For 14 crystals of three elements, the following table gives the band gaps. These values come from calculations with HSE06, carried out in the unnamed plane-wave code. The structures used here were not relaxed with the same method but had been relaxed beforehand with r2SCAN. Unlike the other columns, the mean atomic mass is not computed from the calculations. It is fixed by the formula alone.

| crystal | mean atomic mass (u) | band gap (eV) |
|---|---|---|
| Sc2GeTe (R-3m) | 72.54 | 0.0 |
| Sr6TiO8 (Fm-3m) | 46.77 | 4.7 |
| CaCuN (P6_3/mmc) | 39.21 | 0.7 |
| Ge3SnO8 (Pmmm) | 38.72 | 3.1 |
| TaAl3Ag2 (P4mm) | 79.61 | 0.0 |
| Sc2InN3 (Immm) | 41.13 | 2.3 |
| HfTiPd6 (P4/mmm) | 108.11 | 0.0 |
| InMoO4 (Cmmm) | 45.79 | 1.9 |
| CaTiN2 (P3m1) | 28.99 | 2.6 |
| ZnHg5Te6 (I222) | 152.83 | 0.0 |
| Ca3MgO (Pm-3m) | 32.11 | 0.0 |
| LiNbO3 (R3c) | 29.57 | 5.0 |
| WSn3O8 (Immm) | 55.66 | 0.0 |
| SrCuAs (P6_3/mmc) | 75.36 | 0.5 |

As a tendency, the crystals whose mean atomic mass is higher show a smaller band gap, even if a few do not fit. Sr6TiO8 and Ca3MgO run against this tendency. Sr6TiO8 has the higher mean atomic mass (46.77 u against 32.11 u), while its band gap of 4.7 eV is larger than the 0.0 eV of Ca3MgO. Grouping the table in two, the 6 crystals that contain oxygen reach a mean band gap of 2.5 eV, and the other crystals one of 0.8 eV.